The table lists the minimum direct gaps of 20 crystals of three elements, calculated with optB88-vdW in VASP. Before these calculations, all structures were relaxed with PBE. The mean atomic mass follows directly from the composition and is not a calculated quantity.

```
crystal,minimum direct gap (eV),mean atomic mass (u)
LiAlO2 (I4_1/amd),6.18,16.5
Si2GeO6 (C2),4.83,25.0
ZrSi3O8 (P-4m2),3.53,25.3
Na2MoO4 (Cmcm),4.44,29.4
AlGa2N3 (R3),2.45,34.7
ZrGeO4 (P-4m2),0.99,38.0
MgSnO3 (C2/m),2.14,38.2
LiInO2 (I4_1/amd),2.41,38.4
Zr2GeO6 (C222),4.47,39.0
Li2HfN2 (P-3m1),2.69,44.1
GeSn3O8 (Cm),0.96,46.4
LaNbO4 (I4_1/a),4.23,49.3
NbBiO5 (Cc),0.68,54.6
Zr3HfS8 (P-42m),0.96,59.1
RbBiO2 (R-3m),1.65,81.6
RbBiS2 (R-3m),1.71,89.6
ZnCdTe2 (P3m1),0.53,108.2
KAu3S2 (C2/m),1.18,115.7
In2CdTe4 (I-4),0.75,121.8
RbAu3S2 (C2/m),1.31,123.4
```

- A larger minimum direct gap mostly goes with a lower mean atomic mass.
- LaNbO4 and ZrGeO4 do not follow this: LaNbO4 has the larger minimum direct gap (4.23 eV against 0.99 eV), but its mean atomic mass is higher (49.3 u against 38.0 u).
- LiAlO2 marks the upper end of the minimum direct gap range with 6.18 eV, and ZnCdTe2 the lower end with 0.53 eV.
- Crystals that contain oxygen, 12 in total, average 3.04 eV in minimum direct gap. The remaining crystals average 1.45 eV.